Calculated Fermi velocity and volume per atom for crystals of two elements

The table lists Fermi velocity and volume per atom for 18 crystals of two elements, all calculated with r2SCAN+D3(BJ) in VASP 6.6.1.

| crystal | mean Fermi velocity (×10⁵ m/s) | volume per atom (Å³) |
|---|---|---|
| SiC (WC type) | 11.44 | 8.86 |
| LiC (rock salt) | 5.62 | 9.41 |
| LiC (P6_3/mmc) | 4.66 | 11.06 |
| MoO2 (P-3m1) | 3.33 | 11.52 |
| BaC2 (P6/mmm) | 8.11 | 12.90 |
| HBr (rock salt) | 3.79 | 14.17 |
| AuF (I4/mmm) | 1.92 | 15.52 |
| WAs2 (I4/mmm) | 5.29 | 18.14 |
| CuSn (NiAs type) | 11.97 | 18.25 |
| LuS (rock salt) | 9.76 | 18.88 |
| LuS (NiAs type) | 5.11 | 19.37 |
| MgSe2 (CdI2 type) | 4.29 | 22.07 |
| AlSb (R-3m) | 11.06 | 23.16 |
| InSb (I-4m2) | 12.75 | 26.98 |
| BaAu2 (P6/mmm) | 7.50 | 27.85 |
| BaAs2 (P6/mmm) | 3.87 | 28.35 |
| HgI (rock salt) | 6.81 | 33.17 |
| BaSb2 (P6/mmm) | 4.76 | 36.04 |

- InSb has the highest Fermi velocity, at 12.75 ×10⁵ m/s. AuF has the lowest, at 1.92 ×10⁵ m/s.
- Between the Fermi velocity and the volume per atom there is no clear connection in this set.
- For the 3 entries that contain antimony, the mean Fermi velocity comes to 9.52 ×10⁵ m/s, against 6.23 ×10⁵ m/s for the others.